## Minimum direct gaps of crystals that contain gallium

For 8 crystals that contain gallium, the minimum direct gaps were obtained from TPSS calculations carried out with VASP, and the results are collected in the following table. The atomic positions and cell shapes had been optimized beforehand with PBE. The column for mean atomic mass follows from the formula of each crystal and does not depend on the calculations.

```
crystal      structure  minimum direct gap (eV)  mean atomic mass (u)
Al2GaIn2Sb5       Imm2                    0.262                 96.21
AlGaInAs3         Imm2                    0.437                 72.72
AlGa2InP4           Cm                    1.597                 50.64
AlGaIn2N4         P3m1                    0.459                 47.80
ScGaIn2O6           R3                    2.477                 44.03
LaGa2BO6           R32                    1.546                 38.52
ScAlGa2N4           Pm                    2.560                 33.43
MgScGaO4           R3m                    3.249                 29.00
```

As a rule, those crystals whose minimum direct gap is larger have a mean atomic mass that is lower. Not every crystal fits. AlGa2InP4 has a larger minimum direct gap than AlGaIn2N4 (1.597 eV against 0.459 eV), but a higher mean atomic mass (50.64 u against 47.80 u). Averaged over the 3 crystals that contain scandium, the minimum direct gap is 2.762 eV. For the remaining crystals the average is 0.860 eV.